### Table of maximum gap near the Fermi level and maximum atomic spin moment for point defects in crystals that contain chlorine

I calculated the maximum gap near the Fermi level and maximum atomic spin moment of 7 point defects in crystals that contain chlorine with PBE0@PBE, using GPAW 26.7.0, and collect the results in the table below. The structures used here had been relaxed with r2SCAN in advance.

```
crystal	crystal structure	defect	max. gap near the Fermi level (eV)	max. spin moment of an atom (μB)
BaClF	P4/nmm	Cl vacancy, cell of 23 atoms	5.196	0.02
CsClO3	P2_1/m	12.5% Se	4.904	0.15
CaCl2	Pnnm	Cl interstitial, cell of 25 atoms	4.564	0.25
KNa4Cl5	R-3m	Cd-doped, cell of 30 atoms	3.795	0.25
K2PtCl4	P4/mmm	Sb-doped, cell of 28 atoms	2.378	0.30
Cs2TeCl6	Fm-3m	Cl vacancy, cell of 35 atoms	2.276	0.29
PbClF	P4/nmm	Se-doped, cell of 24 atoms	2.258	0.34
```

I observe a general tendency for the maximum atomic spin moment to be smaller in crystals whose maximum gap near the Fermi level is larger, with some exceptions. The trend breaks down for Sb-doped K2PtCl4 relative to the Cl vacancy in Cs2TeCl6. Its maximum gap near the Fermi level is larger, at 2.378 eV against 2.276 eV, but its maximum atomic spin moment is larger, at 0.30 μB against 0.29 μB. At 5.196 eV, the maximum gap near the Fermi level of the Cl vacancy in BaClF is the largest in the table. The smallest maximum gap near the Fermi level, 2.258 eV, belongs to Se-doped PbClF.